**Crystals that contain selenium: band gaps**

Below are 11 crystals that contain selenium. The band gaps shown for them are HSE06 results from VASP 6.6.1. All structures had already been relaxed with PBEsol. The values here were calculated on those structures. The mean atomic mass is given by the composition. The calculations do not produce it.

| crystal | structure | band gap (eV) | mean atomic mass (u) |
|---|---|---|---|
| Pb3SeS2 | Immm | 0.74 | 127.45 |
| HgSnTeSe | Pm | 0.00 | 131.47 |
| BaPb3Se4 | Pm-3m | 1.06 | 134.35 |
| ZnPb5SeS5 | P2 | 1.25 | 111.72 |
| Mg2Zn3SeS4 | R3m | 2.92 | 45.20 |
| SiSnSe4 | C2 | 1.88 | 77.11 |
| SnPb2Se3 | P-3m1 | 0.28 | 128.34 |
| HfTlCu3Se4 | P-43m | 2.59 | 98.82 |
| NaSbTeSe | P3m1 | 0.60 | 87.83 |
| Sn2SeS | P2_1/c | 1.03 | 87.11 |
| AlInSe3 | Cc | 2.08 | 75.74 |

In the table, Mg2Zn3SeS4 has the largest band gap. That value is 2.92 eV. At the other end sits HgSnTeSe, with 0.00 eV. The mean atomic mass and the band gap tend to go opposite ways. A higher mean atomic mass usually comes with a smaller band gap. There can be exceptions. BaPb3Se4 and NaSbTeSe break the pattern. The mean atomic mass of BaPb3Se4 is higher: 134.35 u against 87.83 u. But its band gap is larger: 1.06 eV against 0.60 eV.